Computed mean nearest-neighbour distance and surface energy for a set of films that contain titanium

Below are 16 films that contain titanium with their mean nearest-neighbour distance and surface energy. Every value comes from a SevenNet-0 calculation in SevenNet.

```json
[
  {"crystal": "HfTiN(100)", "crystal structure": "Cmmm", "film": "3.5 Å", "mean nearest-neighbour distance (Å)": 2.13, "surface energy (J/m²)": 1.7},
  {"crystal": "YTiO3(100)", "crystal structure": "Pnma", "film": "5.7 Å", "mean nearest-neighbour distance (Å)": 1.99, "surface energy (J/m²)": 1.0},
  {"crystal": "TiMoC(11-20)", "crystal structure": "P3m1", "film": "7.5 Å", "mean nearest-neighbour distance (Å)": 2.05, "surface energy (J/m²)": 2.6},
  {"crystal": "HfTi2CN2(010)", "crystal structure": "Imm2", "film": "4.3 Å", "mean nearest-neighbour distance (Å)": 2.01, "surface energy (J/m²)": 1.5},
  {"crystal": "ZrHf2TiO8(010)", "crystal structure": "Cmm2", "film": "10.2 Å", "mean nearest-neighbour distance (Å)": 1.99, "surface energy (J/m²)": 0.9},
  {"crystal": "TiB2(11-20)", "crystal structure": "P6/mmm", "film": "10.6 Å", "mean nearest-neighbour distance (Å)": 1.94, "surface energy (J/m²)": 3.3},
  {"crystal": "HfTiSi4(001)", "crystal structure": "P2/c", "film": "6.1 Å", "mean nearest-neighbour distance (Å)": 2.54, "surface energy (J/m²)": 1.4},
  {"crystal": "TiSiC2(11-20)", "crystal structure": "P6_3mc", "film": "8.1 Å", "mean nearest-neighbour distance (Å)": 1.88, "surface energy (J/m²)": 2.3},
  {"crystal": "Ti5WC6(100)", "crystal structure": "C2/m", "film": "19.2 Å", "mean nearest-neighbour distance (Å)": 2.12, "surface energy (J/m²)": 1.9},
  {"crystal": "TiVO4(100)", "crystal structure": "P-42_1m", "film": "4.6 Å", "mean nearest-neighbour distance (Å)": 1.82, "surface energy (J/m²)": 0.6},
  {"crystal": "HfTi4N4(001)", "crystal structure": "I4/m", "film": "6.3 Å", "mean nearest-neighbour distance (Å)": 2.06, "surface energy (J/m²)": 1.5},
  {"crystal": "HfTiO4(001)", "crystal structure": "P2_1", "film": "5.1 Å", "mean nearest-neighbour distance (Å)": 1.92, "surface energy (J/m²)": 2.0},
  {"crystal": "NaTiO2(11-20)", "crystal structure": "R-3m", "film": "4.5 Å", "mean nearest-neighbour distance (Å)": 2.06, "surface energy (J/m²)": 0.9},
  {"crystal": "TiAlCoCu(110)", "crystal structure": "P4mm", "film": "5.9 Å", "mean nearest-neighbour distance (Å)": 2.48, "surface energy (J/m²)": 1.5},
  {"crystal": "Ti9Se2(010)", "crystal structure": "Pbam", "film": "7.7 Å", "mean nearest-neighbour distance (Å)": 2.70, "surface energy (J/m²)": 1.2},
  {"crystal": "TiWSi2Ge2(110)", "crystal structure": "F222", "film": "8.2 Å", "mean nearest-neighbour distance (Å)": 2.55, "surface energy (J/m²)": 1.4}
]
```

The mean nearest-neighbour distance ranges from 1.82 Å for TiVO4(100) to 2.70 Å for Ti9Se2(010). For these crystals, the mean nearest-neighbour distance and the surface energy appear unrelated. For TiMoC(11-20) and NaTiO2(11-20), the mean nearest-neighbour distances almost match at 2.05 Å and 2.06 Å, yet the surface energies are clearly apart, 2.6 J/m² against 0.9 J/m².